The table lists the work function and density of states near the Fermi level of 9 films that contain platinum, as calculated with PBEsol in Quantum ESPRESSO 7.5. Structural relaxation was carried out in advance with PBE.

| crystal | crystal structure | film | work function (eV) | DOS within 0.2 eV of the Fermi level (states/eV per atom) |
|---|---|---|---|---|
| CoPt(101) | P4/mmm | 13.1 Å | 5.337 | 1.208 |
| Al3Co5Pt2(110) | – | 10 Å, Pt at the surface | 5.398 | 1.056 |
| FeNi2Pt(101) | – | 8 Å, Pt at the surface | 5.383 | 0.942 |
| Ni2Pd2PtSi2Ge(010) | – | 12 Å, Pt at the surface | 5.058 | 0.533 |
| Mn3Pt5Re2Sb5(110) | – | 11 Å, Re at the surface | 4.825 | 0.512 |
| NiPtSi2(100) | Pmn2_1 | 8.8 Å | 4.955 | 0.443 |
| Al2CuAgPt(001) | – | 9 Å, Pt at the surface | 4.700 | 0.410 |
| PdPtSi2(010) | P2_1/m | 7.1 Å | 4.826 | 0.361 |
| Pt2Si(101) | I4/mmm | 9.9 Å | 5.056 | 0.309 |

The work function is mostly larger where the density of states near the Fermi level is higher. Against this trend, the work function of Mn3Pt5Re2Sb5(110) (4.825 eV) is smaller than that of Pt2Si(101) (5.056 eV), even though the density of states near the Fermi level of Mn3Pt5Re2Sb5(110) (0.512 states/eV per atom) is higher than that of Pt2Si(101) (0.309 states/eV per atom). The largest work function in the table is found for Al3Co5Pt2(110) (5.398 eV), the smallest for Al2CuAgPt(001) (4.700 eV).